Crystals of space group P6_3/mmc that contain oxygen: band gap, Young's modulus, effective electron mass and effective hole mass

The table below holds 12 crystals of space group P6_3/mmc that contain oxygen. Its columns give the band gap, Young's modulus, effective electron mass and effective hole mass. The values come from calculations with PBEsol in VASP 6.6.1.

```
crystal   band gap (eV)  Young's modulus (GPa)  electron mass (mₑ)  hole mass (mₑ)
NaTaO2             1.35                 278.18                2.86           0.630
LiNbO2             1.66                 270.25                1.69           0.637
LiTaO2             1.90                 283.25                1.41           0.649
KNbO2              1.21                 240.39                0.65           0.522
ScAgO2             2.24                 109.55                0.58           1.468
KMgBO3             4.08                 117.40                0.45           1.249
LaLuO3             3.11                 157.97                0.43           2.563
RbMgBO3            4.09                 129.56                0.41           1.389
YGaO3              2.63                 193.79                0.35           1.133
AlInO3             2.26                 237.04                0.27           1.440
YInCd2O5           0.97                  93.17                0.21           1.694
GaInO3             1.51                 201.24                0.19           1.549
```

The effective hole mass and the Young's modulus tend to move in opposite directions. A larger effective hole mass mostly comes with a lower Young's modulus. Compare GaInO3 with KMgBO3. The effective hole mass of GaInO3 is larger, 1.549 mₑ against 1.249 mₑ. But the Young's modulus of GaInO3 is higher, 201.24 GPa against 117.40 GPa. Of all crystals in the table, LiTaO2 has the highest Young's modulus, at 283.25 GPa. The lowest Young's modulus belongs to YInCd2O5, at 93.17 GPa.